### Crystals of two elements: net spin moments per atom

The following table gives calculated net spin moments per atom for 8 crystals of two elements. The calculations used PBE+D2 and were carried out with Quantum ESPRESSO 7.5. All calculations start from structures previously relaxed with PBE. The mean atomic mass is determined by the formula and is therefore independent of the method used.

```
crystal	structure	net moment per atom (μB)	mean atomic mass (u)
Fe3Pd5	Pmm2	1.32	87
FeGe	P2_13	0.54	64
MnSi	P2_13	0.49	42
V2O3	R-3c	0.47	30
VO2	I4/m	0.33	28
VO2	rutile	0.33	28
VO2	Pnma	0.33	28
VSi	zinc blende	0.32	40
```

A larger net spin moment per atom goes, for most of the crystals, with a higher mean atomic mass. The tendency does not hold for VO2 (I4/m) and VSi. Although the net spin moment per atom of VO2 (I4/m) is larger (0.33 μB compared with 0.32 μB), its mean atomic mass, 28 u, is lower than that of VSi, 40 u.

The net spin moment per atom ranges from 0.32 μB for VSi to 1.32 μB for Fe3Pd5. For the 5 crystals that contain vanadium, the net spin moment per atom averages 0.36 μB. The other crystals average 0.78 μB.